All entries in the table come from HSE06 calculations in VASP and give the maximum gap near the Fermi level and maximum atomic spin moment of 11 tellurium-doped crystals. The geometries come from a prior relaxation with PBE.

| crystal | crystal structure | defect | max. gap near the Fermi level (eV) | max. spin moment of an atom (μB) |
|---|---|---|---|---|
| MnZn5Se6 | Pmm2 | Te-doped, cell of 24 atoms | 1.610 | 4.456 |
| Li3BrCl2 | P3m1 | Te-doped, cell of 48 atoms | 3.450 | 0.479 |
| KBr | R-3m | Te-doped, −2.4% biaxial strain in the (111) plane, cell of 32 atoms | 2.755 | 0.470 |
| CsCl | rock salt | Te-doped, cell of 32 atoms | 2.842 | 0.468 |
| CsBr | I4/mmm | Te-doped, −1.5% biaxial strain in the (001) plane, cell of 32 atoms | 2.669 | 0.468 |
| LiCl | wurtzite | Te-doped, cell of 48 atoms | 3.517 | 0.465 |
| MgI2 | – | Te-doped, sheet, cell of 36 atoms | 3.132 | 0.410 |
| AgI | I-4m2 | Te-doped, +3% biaxial strain in the (001) plane, cell of 32 atoms | 1.668 | 0.280 |
| NaLiCl2O8 | Amm2 | Te-doped, cell of 24 atoms | 3.966 | 0.270 |
| Na3BrO | Pm-3m | Te-doped, cell of 40 atoms | 2.599 | 0.250 |
| As | – | Te-doped, sheet, cell of 32 atoms | 0.428 | 0.208 |

Te-doped MnZn5Se6 has the largest maximum atomic spin moment (4.456 μB) and Te-doped As the smallest maximum atomic spin moment (0.208 μB). The values of maximum atomic spin moment scatter without a clear dependence on maximum gap near the Fermi level.